The table below lists the minimum optical phonon frequency and density of 16 crystals that contain platinum, calculated with EAM in LAMMPS 22 Jul 2025.

| crystal | min. optical phonon at Γ (cm⁻¹) | density (g/cm³) |
|---|---|---|
| Al6CoPt3 (P3m1) | 36 | 8.4 |
| AlCu3Pt (R3m) | 46 | 10.4 |
| Co2Cu2Pt (R3m) | 51 | 12.1 |
| Fe4Ni7Pt5 (P-4m2) | 55 | 14.1 |
| Ni3CuPt2 (P2/m) | 58 | 14.6 |
| FeCo2Pt (Cm) | 60 | 13.0 |
| Fe4NiPd2Pt (C2/m) | 60 | 11.3 |
| Fe2CoPt (Pmm2) | 71 | 12.8 |
| CoPdPt (P3m1) | 75 | 14.6 |
| Al2CoPt2 (Imm2) | 79 | 11.6 |
| Ni2Pt (P-3m1) | 82 | 14.4 |
| Fe3Ni7PdPt (Pmmm) | 84 | 10.4 |
| Fe2Ni9Pt (P-3m1) | 85 | 10.4 |
| Fe3Ni4Pt (R-3m) | 97 | 11.0 |
| FeCo2Pt (C2/m) | 101 | 12.9 |
| NiPt2 (fluorite) | 126 | 16.9 |

No clear relation between the minimum optical phonon frequency and the density is apparent in this table. The highest minimum optical phonon frequency belongs to NiPt2 (126 cm⁻¹), the lowest to Al6CoPt3 (36 cm⁻¹). The 3 crystals that contain copper have a mean minimum optical phonon frequency of 52 cm⁻¹, compared with 78 cm⁻¹ for the rest.